## Table of outward shift of the neighbours, maximum shift of a host atom and defect formation energy for point defects in crystals that contain germanium

Here I have collected outward shift of the neighbours, maximum shift of a host atom and defect formation energy for 13 point defects in crystals that contain germanium. All values were calculated with PET-OMat-S, using UPET.

| crystal | crystal structure | defect | mean outward shift of neighbours (Å) | max. shift of a host atom (Å) | defect formation energy (eV) |
|---|---|---|---|---|---|
| Pt8Si5Ge3 | Pm | Pt vacancy (site 1 of 6), cell of 31 atoms | -0.09 | 0.29 | 1.756 |
| Si8GeC3 | P3m1 | C vacancy (site 2 of 3), cell of 35 atoms | -0.24 | 1.53 | -2.626 |
| SiGe6Sn5 | P31m | Ge vacancy (site 3 of 3), cell of 35 atoms | -0.29 | 0.50 | 2.014 |
| Si4GeC3 | P-4m2 | Ge vacancy, cell of 31 atoms | -0.26 | 0.34 | -2.308 |
| NiPdGe | P4/nmm | Ge vacancy, cell of 23 atoms | -0.04 | 0.07 | 2.445 |
| SiGe5 | Cm | Si-on-Ge antisite (site 3 of 5), +1.5% biaxial strain in the (11-20) plane, cell of 24 atoms | -0.04 | 0.05 | -0.004 |
| Ge3Sn | P3m1 | Sn vacancy (next to 1 Ge and 3 Sn), cell of 35 atoms | -0.58 | 0.64 | 0.039 |
| Zr3Ti3SiGe2 | P-62m | Ti vacancy, cell of 26 atoms | -0.02 | 0.16 | 2.633 |
| SiGe3 | P-6m2 | Ge vacancy (site 2 of 3), cell of 31 atoms | -0.18 | 0.44 | 2.331 |
| Si11Ge5 | Pm | Si vacancy (site 1 of 11), cell of 31 atoms | -0.17 | 0.33 | 2.527 |
| ScTaGe2Te2 | P4mm | Te vacancy (5-fold site), cell of 23 atoms | 0.05 | 0.10 | 2.217 |
| Si2Ge3SnN8 | R3m | N vacancy (next to 2 Ge and 2 Si), cell of 27 atoms | 0.05 | 0.19 | 2.697 |
| SiGe | wurtzite | Ge-on-Si antisite, cell of 36 atoms | 0.04 | 0.05 | -0.098 |

Crystals with a larger outward shift of the neighbours tend to have a smaller maximum shift of a host atom, though not in every case. The N vacancy in Si2Ge3SnN8 and the Si-on-Ge antisite in SiGe5 go against this tendency. The N vacancy in Si2Ge3SnN8 has the larger outward shift of the neighbours (0.05 Å against -0.04 Å), yet its maximum shift of a host atom is larger (0.19 Å against 0.05 Å).

Here the defects carry no charge, and the energies assume that atoms are exchanged with the pure elements.